## Calculated formation energy and mean nearest-neighbour distance of crystals of space group P-6m2 that contain rhodium

For 18 crystals of space group P-6m2 that contain rhodium we list here the formation energy and mean nearest-neighbour distance, which were obtained from calculations with PBEsol, carried out in VASP. The mean atomic mass is listed alongside the calculated values, although it follows simply from the composition given by the formula.

```
crystal	formation energy (eV/atom)	mean nearest-neighbour distance (Å)	mean atomic mass (u)
Cu7Rh	0.26	2.35	68
MgRh6P4	-0.81	2.40	70
Co3Rh	0.07	2.46	70
Al6CuRh	-0.28	2.48	41
CoRh	0.08	2.50	81
Cu6PtRh	-0.02	2.56	85
Al2Co3Rh3	-0.28	2.56	67
NiRh3	0.07	2.57	92
EuAl9PdRh	-0.45	2.58	50
Al3Rh	-0.39	2.61	46
RhRu5	0.00	2.62	101
RhRu7	-0.01	2.62	101
CuRh3	0.08	2.63	93
Rh3Ru7	0.00	2.63	102
NiAgRh6	0.22	2.65	98
NiPtRh6	0.06	2.66	109
Rh9Mo	-0.01	2.66	102
NbRh6Mo	-0.42	2.68	101
```

The mean nearest-neighbour distances range from 2.35 Å for Cu7Rh up to 2.68 Å for NbRh6Mo. The mean atomic mass broadly follows the mean nearest-neighbour distance, so that crystals whose mean nearest-neighbour distance is larger tend to have a mean atomic mass that is higher too.

The tendency does not hold everywhere. Compared with CoRh, Al3Rh has the larger mean nearest-neighbour distance (2.61 Å against 2.50 Å) but a mean atomic mass that is lower, 46 u against 81 u. EuAl9PdRh and MgRh6P4 form another such case. The mean nearest-neighbour distance of EuAl9PdRh (2.58 Å) is larger than that of MgRh6P4 (2.40 Å), and still the mean atomic mass of EuAl9PdRh is lower, at 50 u compared with 70 u. With respect to mean nearest-neighbour distance, Al3Rh and RhRu7 are almost alike, at 2.61 Å and 2.62 Å, yet the mean atomic mass is 46 u for the one and 101 u for the other.